Calculated longitudinal speed of sound, shear modulus, volume per atom and density of crystals of space group Pm-3m

For 6 crystals of space group Pm-3m we ran PET-OMAD-S calculations in UPET. The table shows the resulting longitudinal speed of sound, shear modulus, volume per atom and density.

\begin{tabular}{lrrrr}
\hline
crystal & longitudinal speed of sound (km/s) & shear modulus (GPa) & volume per atom (Å³) & density (g/cm³) \\
\hline
TiAl3N4 & 11.17 & 224.0 & 8.607 & 4.5 \\
Ti3NbC4 & 8.99 & 163.7 & 10.188 & 5.8 \\
Y3SnC & 5.44 & 66.0 & 22.559 & 5.9 \\
Li8TeS3 & 5.50 & 25.9 & 16.756 & 2.3 \\
NaLi3H4 & 8.19 & 22.4 & 9.658 & 1.0 \\
La4PTe3 & 3.36 & 14.3 & 31.152 & 6.5 \\
\hline
\end{tabular}

On the whole, a higher shear modulus goes with a higher longitudinal speed of sound in this table. Expect some exceptions. The tendency does not hold for Y3SnC and NaLi3H4. The shear modulus of Y3SnC is 66.0 GPa and that of NaLi3H4 is 22.4 GPa, but the longitudinal speed of sound of Y3SnC (5.44 km/s) is lower than that of NaLi3H4 (8.19 km/s). Among these crystals, TiAl3N4 has the highest shear modulus (224.0 GPa) and La4PTe3 the lowest (14.3 GPa).